**Volume per atom and minimum direct gap across crystals of space group P-4m2**

The table lists the volume per atom and minimum direct gap of 7 crystals of space group P-4m2, all calculated with LDA in VASP 6.6.1.

```json
[
  {"crystal": "CsKMgSe2", "volume per atom (Å³)": 32.075, "minimum direct gap (eV)": 1.83},
  {"crystal": "AlGaIn2N4", "volume per atom (Å³)": 12.740, "minimum direct gap (eV)": 0.83},
  {"crystal": "Hf3SnO8", "volume per atom (Å³)": 10.717, "minimum direct gap (eV)": 2.76},
  {"crystal": "MgCdS2", "volume per atom (Å³)": 22.947, "minimum direct gap (eV)": 2.02},
  {"crystal": "AlGaIn2P4", "volume per atom (Å³)": 22.215, "minimum direct gap (eV)": 1.30},
  {"crystal": "Al6AsP5", "volume per atom (Å³)": 20.527, "minimum direct gap (eV)": 1.35},
  {"crystal": "AlGaIn2As4", "volume per atom (Å³)": 24.744, "minimum direct gap (eV)": 0.28}
]
```

- Of all entries, Hf3SnO8 shows the largest minimum direct gap (2.76 eV), while AlGaIn2As4 shows the smallest (0.28 eV).
- The minimum direct gap and the volume per atom show no clear relation in this table.
- The minimum direct gap shows no steady trend as one element descends its group: AlGaIn2N4 0.83 eV, AlGaIn2P4 1.30 eV, AlGaIn2As4 0.28 eV.
- A mean minimum direct gap of 0.94 eV characterizes the 4 crystals that contain aluminium, while the remaining crystals average 2.20 eV.